## Calculated volume per atom and formation energy of crystals of space group Pm-3 that contain platinum

The following values of volume per atom and formation energy were calculated for 12 crystals of space group Pm-3 that contain platinum with PBEsol, using VASP. The column of mean atomic mass follows from composition alone.

| crystal | mean atomic mass (u) | volume per atom (Å³) | formation energy (eV/atom) |
|---|---|---|---|
| Ta6GaPt | 169 | 16.936 | −0.2687 |
| AlPtW6 | 166 | 15.382 | −0.0665 |
| Ta6AlPt | 163 | 16.992 | −0.2859 |
| PtIrMo6 | 120 | 15.175 | −0.1061 |
| AgPtMo6 | 110 | 15.344 | 0.1029 |
| CoPtMo6 | 104 | 14.725 | −0.0207 |
| Zr6ZnPt | 101 | 19.716 | −0.3593 |
| CaPt6PbO8 | 97 | 12.336 | −0.8680 |
| SrCaPt6O8 | 89 | 12.243 | −1.1512 |
| CaMgPt6O8 | 85 | 11.840 | −1.0274 |
| V6PdPt | 76 | 13.414 | −0.3055 |
| V6FePt | 70 | 12.796 | −0.3362 |

At 19.716 Å³, the volume per atom of Zr6ZnPt is the largest in the set. That of CaMgPt6O8, 11.840 Å³, is the smallest. Crystals with a larger volume per atom tend to have a higher mean atomic mass. Zr6ZnPt and AlPtW6 run against this tendency: Zr6ZnPt has the larger volume per atom (19.716 Å³ against 15.382 Å³), yet its mean atomic mass is lower (101 u against 166 u).